A table of formation energy, volume per atom and net spin moment per atom for crystals of space group P6/mmm

I ran PBE calculations in VASP for 9 crystals of space group P6/mmm, and the table below gives the formation energy, volume per atom and net spin moment per atom that came out of them. I included the mean atomic mass, though it comes from the formula alone and not from the calculations.

| crystal | formation energy (eV/atom) | volume per atom (Å³) | net moment per atom (μB) | mean atomic mass (u) |
|---|---|---|---|---|
| Lu5Co19B6 | -0.38 | 11.7 | 0.496 | 68.65 |
| Y5Ni19B6 | -0.48 | 12.1 | 0.000 | 54.15 |
| HfMn6Ge6 | -0.28 | 14.1 | 0.925 | 72.61 |
| YGa2Fe3 | -0.25 | 15.5 | 0.874 | 65.98 |
| LuAl3Ni2 | -0.65 | 15.5 | 0.000 | 62.22 |
| LaGa2Co3 | -0.33 | 15.6 | 0.140 | 75.86 |
| BaZn9Cr2 | 0.16 | 18.1 | 0.000 | 69.15 |
| FePdSn2 | -0.19 | 19.7 | 0.574 | 99.92 |
| LuMn6Pb6 | 0.25 | 20.7 | 1.445 | 134.45 |

The volume per atom and the formation energy broadly go together here, so that a larger volume per atom usually comes with a higher formation energy. LuAl3Ni2 and Lu5Co19B6 go against the trend. With a volume per atom of 15.5 Å³, LuAl3Ni2 lies above Lu5Co19B6 at 11.7 Å³, while its formation energy is lower, at -0.65 eV/atom against -0.38 eV/atom. The largest volume per atom belongs to LuMn6Pb6 and the smallest volume per atom belongs to Lu5Co19B6, with values of 20.7 Å³ and 11.7 Å³.